Debye temperature and mean nearest-neighbour distance of crystals that contain antimony: calculated values

Please find below the Debye temperature and mean nearest-neighbour distance of 12 crystals that contain antimony, which I calculated with PET-MAD-S 1.6 in UPET.

\begin{tabular}{lrrr}
\hline
crystal & structure & elastic Debye temperature (K) & mean nearest-neighbour distance (Å) \\
\hline
Rb2Mg2SbP & P4mm & 243.3 & 3.036 \\
K2Sn2SbP & P3m1 & 216.3 & 2.985 \\
Sb2Te2S & P2\_1/m & 154.9 & 2.774 \\
Al2InSb3 & P3m1 & 235.9 & 2.695 \\
InSbAsP & Pmm2 & 218.8 & 2.641 \\
AlIn2SbAs2 & P3m1 & 242.0 & 2.582 \\
Al2In8Sb3AsP6 & Pm & 259.6 & 2.566 \\
Al3In3Sb2AsP3 & Amm2 & 297.8 & 2.509 \\
AlGaInBSb4 & Cm & 264.1 & 2.505 \\
Al4SbAsP2 & Pmm2 & 399.2 & 2.441 \\
Al3Ga3SbAs3P2 & Cm & 361.5 & 2.425 \\
B4Sb2AsP & P-42m & 586.8 & 2.087 \\
\hline
\end{tabular}

Crystals with a higher Debye temperature tend, on the whole, to have a smaller mean nearest-neighbour distance. This does not hold for Rb2Mg2SbP and InSbAsP. The Debye temperature of Rb2Mg2SbP is higher, at 243.3 K against 218.8 K, but its mean nearest-neighbour distance is larger, at 3.036 Å against 2.641 Å.